Computed outward shift of the neighbours and maximum shift of a host atom of point defects in crystals that contain gallium

We report outward shift of the neighbours and maximum shift of a host atom of 16 point defects in crystals that contain gallium, all computed with PET-OMat-S using UPET.

| crystal | crystal structure | defect | mean outward shift of neighbours (Å) | max. shift of a host atom (Å) |
|---|---|---|---|---|
| Al2Ga4PN5 | P3m1 | Al vacancy (next to 1 N), cell of 35 atoms | 0.073 | 0.68 |
| Ga2In2As3P | R3m | As vacancy (next to 4 Ga), cell of 31 atoms | -0.102 | 0.56 |
| Al2GaAs2P | P3m1 | As vacancy (next to 3 Al and 1 Ga), cell of 23 atoms | -0.161 | 0.54 |
| ScAlGa2N4 | R3m | N vacancy (next to 6 Ga), +0.8% biaxial strain in the (0001) plane, cell of 31 atoms | 0.018 | 0.49 |
| ScGaO3 | R3c | Sc vacancy, cell of 39 atoms | 0.197 | 0.36 |
| YGa2 | P6/mmm | Y vacancy, cell of 23 atoms | -0.041 | 0.33 |
| Ga2In2SbP3 | Cmm2 | Ga-on-Sb antisite, cell of 32 atoms | -0.138 | 0.25 |
| MgAl2Ga2CdO8 | Imm2 | Mg-on-Al antisite, cell of 28 atoms | 0.127 | 0.19 |
| Ga2InAs3 | P3m1 | In-on-As antisite (next to 3 Ga and 1 In), cell of 24 atoms | 0.117 | 0.17 |
| Sr2GaSbO6 | P4/mbm | Sr vacancy, cell of 39 atoms | 0.118 | 0.16 |
| Al2GaInN4 | P-42m | Ga-on-In antisite, cell of 32 atoms | -0.145 | 0.14 |
| Al3Ga2InN6 | P3m1 | N vacancy (site 4 of 6), cell of 35 atoms | -0.060 | 0.14 |
| GaN | wurtzite | N vacancy, +4.5% biaxial strain in the (0001) plane, cell of 35 atoms | 0.005 | 0.11 |
| GaTe | – | Ga-on-Te antisite, sheet, cell of 36 atoms | 0.021 | 0.11 |
| AlGa4PN4 | R3m | N vacancy (site 2 of 4), cell of 29 atoms | -0.045 | 0.07 |
| ScAlGaN3 | Imm2 | Ga-on-Al antisite, cell of 30 atoms | 0.052 | 0.07 |

Sorting by maximum shift of a host atom reveals no consistent pattern in the outward shift of the neighbours. Crystals that contain phosphorus (5 in total) average 0.42 Å in maximum shift of a host atom, the others 0.21 Å.